## Crystals that contain silicon: calculated minimum direct gap, mean nearest-neighbour distance, effective electron mass and maximum zone-centre phonon frequency without LO shift

We calculate the minimum direct gap, mean nearest-neighbour distance, effective electron mass and maximum zone-centre phonon frequency without LO shift of 8 crystals that contain silicon with r2SCAN, using the unnamed code, and collect the results in the table below.

| crystal | structure | minimum direct gap (eV) | mean nearest-neighbour distance (Å) | electron mass (mₑ) | max. phonon at Γ, no LO shift (cm⁻¹) |
|---|---|---|---|---|---|
| Mg2SiGeN4 | I-4 | 4.2 | 1.8508 | 0.4 | 826.99 |
| HfSiC2 | P6_3mc | 1.4 | 1.9479 | 0.3 | 856.83 |
| SnSiO4 | F-43m | 3.8 | 1.6572 | 0.5 | 1107.92 |
| Hf2SiSnO8 | I-4m2 | 4.2 | 1.8337 | 0.6 | 953.01 |
| Si3SnO8 | Immm | 4.6 | 1.7971 | 0.4 | 943.90 |
| Si5PbN8 | R-3m | 1.6 | 1.8547 | 0.3 | 902.40 |
| BaNa2SiSe4 | I-42m | 2.7 | 2.5579 | 0.4 | 406.97 |
| Ba2SiGeO6 | Fm-3m | 0.8 | 2.0526 | 0.2 | 680.81 |

Of all entries, BaNa2SiSe4 shows the largest mean nearest-neighbour distance (2.5579 Å) and SnSiO4 the smallest (1.6572 Å). As the maximum zone-centre phonon frequency without LO shift rises, the mean nearest-neighbour distance tends to fall. Compare HfSiC2 and Mg2SiGeN4: the maximum zone-centre phonon frequency without LO shift is 856.83 cm⁻¹ for HfSiC2 and 826.99 cm⁻¹ for Mg2SiGeN4, while the mean nearest-neighbour distance is 1.9479 Å and 1.8508 Å. So HfSiC2 has the higher maximum zone-centre phonon frequency without LO shift but a larger mean nearest-neighbour distance.